Table of mean nearest-neighbour distance and work function for films that contain platinum

Here are 16 films that contain platinum with their mean nearest-neighbour distance and work function. The values come from LDA calculations run in the unnamed code.

```json
[
  {"crystal": "FeCo2Pt(010)", "crystal structure": "C2/m", "film": "7.7 Å", "mean nearest-neighbour distance (Å)": 2.396, "work function (eV)": 4.885},
  {"crystal": "NiPtSi2(010)", "crystal structure": "Pmc2_1", "film": "11.5 Å", "mean nearest-neighbour distance (Å)": 2.291, "work function (eV)": 4.962},
  {"crystal": "Cu4Pt(10-11)", "crystal structure": "R-3m", "film": "4.5 Å", "mean nearest-neighbour distance (Å)": 2.403, "work function (eV)": 5.109},
  {"crystal": "PdPtSi2(010)", "crystal structure": "Pmc2_1", "film": "5.9 Å", "mean nearest-neighbour distance (Å)": 2.348, "work function (eV)": 5.157},
  {"crystal": "FeCo2Pt3(11-20)", "crystal structure": "–", "film": "8 Å, Fe at the surface", "mean nearest-neighbour distance (Å)": 2.510, "work function (eV)": 5.158},
  {"crystal": "Cu3Pt(100)", "crystal structure": "P2/m", "film": "8.4 Å", "mean nearest-neighbour distance (Å)": 2.440, "work function (eV)": 5.245},
  {"crystal": "CoPt(11-20)", "crystal structure": "R-3m", "film": "8.0 Å", "mean nearest-neighbour distance (Å)": 2.479, "work function (eV)": 5.250},
  {"crystal": "Co3Pd2PtSeO5(100)", "crystal structure": "–", "film": "13 Å, Se at the surface", "mean nearest-neighbour distance (Å)": 1.915, "work function (eV)": 5.265},
  {"crystal": "Co2NiPt3(11-20)", "crystal structure": "–", "film": "8 Å, Ni at the surface", "mean nearest-neighbour distance (Å)": 2.506, "work function (eV)": 5.301},
  {"crystal": "Ni4PtSi2Ge(100)", "crystal structure": "–", "film": "9 Å, Pt at the surface", "mean nearest-neighbour distance (Å)": 2.284, "work function (eV)": 5.303},
  {"crystal": "Fe3CoNiPt(11-20)", "crystal structure": "P3m1", "film": "6.0 Å", "mean nearest-neighbour distance (Å)": 2.352, "work function (eV)": 5.306},
  {"crystal": "Au2PtIr(11-20)", "crystal structure": "P-6m2", "film": "4.1 Å", "mean nearest-neighbour distance (Å)": 2.586, "work function (eV)": 5.376},
  {"crystal": "Co3Pd2PtSO5(100)", "crystal structure": "–", "film": "13 Å, S at the surface", "mean nearest-neighbour distance (Å)": 1.903, "work function (eV)": 5.517},
  {"crystal": "Co2Pt3Ir(11-20)", "crystal structure": "–", "film": "8 Å, Ir at the surface", "mean nearest-neighbour distance (Å)": 2.530, "work function (eV)": 5.530},
  {"crystal": "Co3Pd2PtO6(100)", "crystal structure": "C2/m", "film": "6.3 Å", "mean nearest-neighbour distance (Å)": 1.805, "work function (eV)": 5.684},
  {"crystal": "Ag2Pt(001)", "crystal structure": "–", "film": "12 Å, Pt at the surface", "mean nearest-neighbour distance (Å)": 2.788, "work function (eV)": 6.133}
]
```

Work function and mean nearest-neighbour distance don't follow each other in any obvious way here. With work function values of 5.265 eV and 5.301 eV, Co3Pd2PtSeO5(100) and Co2NiPt3(11-20) are almost level. Their mean nearest-neighbour distance is not, at 1.915 Å for Co3Pd2PtSeO5(100) and 2.506 Å for Co2NiPt3(11-20).